# Crystals of space group Amm2: minimum direct gap and formation energy

Listed here are 15 crystals of space group Amm2 with their minimum direct gap and formation energy, each obtained from a PBE calculation in the unnamed code.

```
crystal      minimum direct gap (eV)  formation energy (eV/atom)
CaHf2SnO6                      3.327                       -2.84
MgZnCd2S2O2                    1.094                       -1.17
SrY4PbO8                       3.197                       -3.03
Ga3InN4                        0.657                       -0.24
BaSrHf2O6                      3.883                       -3.31
SrSc4PbO8                      2.834                       -3.02
ZrHfTi2S8                      0.294                       -1.13
Zr2TiPb3O9                     2.925                       -2.41
SnP2H5CI3                      1.501                        0.01
SrLa4PbO8                      3.253                       -2.88
MgZn2CdO4                      0.756                       -1.57
VGe2SbO6                       1.667                       -1.46
NaLuTi2O6                      2.943                       -2.92
Sr2ZrHfO6                      3.892                       -3.27
NaZr2BiO6                      3.802                       -2.56
```

With some exceptions, the crystals whose formation energy is higher show a smaller minimum direct gap. Against this trend, NaZr2BiO6 has a higher formation energy than SrSc4PbO8 (-2.56 eV/atom and -3.02 eV/atom), but its minimum direct gap of 3.802 eV is larger than the 2.834 eV of SrSc4PbO8. For the rest of the table the mean minimum direct gap is 0.817 eV, whereas the 12 crystals that contain oxygen average 2.798 eV.

Whether each of these crystals can actually be made is not shown by such calculations. Some of them exist only on paper.